The table lists 13 point defects in crystals that contain oxygen with their gap between filled and empty levels and maximum atomic spin moment, all calculated with PBEsol in CP2K. These values rest on structures relaxed earlier with r2SCAN.

| crystal | crystal structure | defect | gap between filled and empty levels (eV) | max. spin moment of an atom (μB) |
|---|---|---|---|---|
| TiO2 | Pbcn | 12.5% Ga | 0.0 | 0.23 |
| Zr3TiO8 | I-42m | Zr vacancy (8-fold site), cell of 23 atoms | 0.0 | 0.69 |
| YAsO4 | I4_1/a | Ca-doped, cell of 24 atoms | 0.0 | 0.10 |
| Ba3HfTi2O9 | Amm2 | 11.1% N | 0.0 | 0.88 |
| MgZnMo2O8 | P2 | V-doped, cell of 24 atoms | 0.0 | 0.26 |
| Y2TaNbO8 | C2 | Nb-on-Y antisite (site 1 of 2), cell of 24 atoms | 0.0 | 1.77 |
| Mn3O4 | I4_1/amd | 16.7% Zn | 0.1 | 4.83 |
| BaTiB2O6 | R-3 | B vacancy, cell of 29 atoms | 0.1 | 0.79 |
| MgCr2O4 | spinel | 12.5% Mn | 0.2 | 3.90 |
| BaSc2Se4O12 | P-1 | Sc interstitial, cell of 39 atoms | 0.2 | 0.50 |
| HfTi2VO8 | Pm | O vacancy (site 6 of 8), cell of 23 atoms | 0.3 | 1.04 |
| YClO | P4/nmm | Cl vacancy, cell of 23 atoms | 0.3 | 0.24 |
| MgSiO3 | C2/c | Au-doped, cell of 40 atoms | 0.5 | 0.54 |

Sorted by maximum atomic spin moment, the crystals show no clear pattern in their gaps between filled and empty levels. The maximum atomic spin moment is largest for Mn3O4 with 16.7% Zn (4.83 μB) and smallest for Ca-doped YAsO4 (0.10 μB).